Calculated formation energy and shear modulus of crystals that contain lutetium

We report here the formation energy and shear modulus of 8 crystals that contain lutetium, as calculated at the PET-OMat-S level in UPET 0.3.1.

```
crystal              formation energy (eV/atom)  shear modulus (GPa)
LuYZn17 (R3m)                            -0.225                   44
LuSc3N (Pm-3m)                           -0.564                   24
Lu3Te3N (P-62m)                          -1.325                   16
LaLuB4C4 (P4/m)                          -0.457                  109
LuY3Ni4Sb4 (P-43m)                       -0.898                   60
LuInCuAu (F-43m)                         -0.481                   26
GdLuTe2 (R-3m)                           -1.275                   20
Lu2Fe3NiB4C2 (C222)                      -0.428                   73
```

Values of the formation energy range from -1.325 eV/atom for Lu3Te3N to -0.225 eV/atom for LuYZn17. Crystals with a higher formation energy generally have a higher shear modulus as well. This tendency is not without exceptions. LuYZn17 has a higher formation energy than LaLuB4C4 (-0.225 eV/atom against -0.457 eV/atom), yet its shear modulus is lower (44 GPa against 109 GPa).